Here we have 7 germanium interstitials in crystals that contain germanium. Their defect formation energy and gap between filled and empty levels were computed with PBE, using Quantum ESPRESSO 7.5.

```
crystal    crystal structure                                                                      defect  defect formation energy (eV)  gap between filled and empty levels (eV)
Si5Ge                   P3m1                                           Ge interstitial, cell of 37 atoms                          3.09                                     0.041
ZnGeO3                   R-3                                           Ge interstitial, cell of 41 atoms                          5.54                                     0.798
Ca2Ge                 I4/mmm  Ge interstitial, +1.5% biaxial strain in the (001) plane, cell of 25 atoms                          2.06                                     0.000
In2Ge2O7                C2/m                                           Ge interstitial, cell of 34 atoms                          2.83                                     0.201
SiGe3O8                   C2                                           Ge interstitial, cell of 25 atoms                          1.91                                     2.583
Mg2SiGeO6                 R3                                           Ge interstitial, cell of 41 atoms                          7.81                                     1.959
Ge                   diamond                                           Ge interstitial, cell of 33 atoms                          3.32                                     0.000
```

Taking the 4 crystals that contain oxygen on their own gives a mean gap between filled and empty levels of 1.385 eV, against 0.014 eV for the others. The gap between filled and empty levels and the defect formation energy appear to vary independently across this table. The defect energies assume atoms are exchanged with the pure elements, and the defects carry no charge.